Formation energy and volume per atom of crystals of space group P-1

This table holds calculated formation energy and volume per atom of 7 crystals of space group P-1. Method: PBE, program: VASP 6.6.1.

```
crystal    formation energy (eV/atom)  volume per atom (Å³)
Al6Co2Mo3                      -0.134                  14.3
TiW2MoSi8                      -0.402                  13.8
BaFe2P3                        -0.424                  19.9
BiSbP2O10                      -1.611                  13.7
YScN2                          -1.763                  13.2
Na2CuW2O8                      -1.866                  12.8
Sr5P3O12                       -2.302                  12.6
```

Formation energy ranges from -2.302 eV/atom for Sr5P3O12 to -0.134 eV/atom for Al6Co2Mo3. The volume per atom and the formation energy tend to rise together: a larger volume per atom mostly comes with a higher formation energy. An exception: BaFe2P3 has a larger volume per atom than Al6Co2Mo3 (19.9 Å³ against 14.3 Å³), while its formation energy is lower (-0.424 eV/atom against -0.134 eV/atom).